### Formation energy, effective hole mass and maximum zone-centre phonon frequency without LO shift of crystals that contain oxygen

The table below lists formation energy, effective hole mass and maximum zone-centre phonon frequency without LO shift for 6 crystals that contain oxygen, calculated with r2SCAN+D4 in the unnamed code.

| crystal | formation energy (eV/atom) | hole mass (mₑ) | max. phonon at Γ, no LO shift (cm⁻¹) |
|---|---|---|---|
| SrCd2O3 (Immm) | −1.79 | 1.087 | 566.23 |
| BaSrO4 (Cmmm) | −2.10 | 2.626 | 930.98 |
| SrZn2O3 (Immm) | −2.10 | 1.036 | 592.59 |
| Na2TlAgO2 (I4mm) | −0.93 | 0.493 | 530.89 |
| Bi2SCl2O (P-4m2) | −0.93 | 0.747 | 371.68 |
| CsS2O6 (R-3m) | −0.76 | 0.817 | 777.73 |

Broadly, a higher maximum zone-centre phonon frequency without LO shift comes with a larger effective hole mass in this table, although the pattern is not strict. CsS2O6 and SrCd2O3 go against this tendency. CsS2O6 has the higher maximum zone-centre phonon frequency without LO shift (777.73 cm⁻¹ against 566.23 cm⁻¹), yet its effective hole mass is smaller (0.817 mₑ against 1.087 mₑ). Of all entries, BaSrO4 shows the highest maximum zone-centre phonon frequency without LO shift (930.98 cm⁻¹) and Bi2SCl2O the lowest (371.68 cm⁻¹).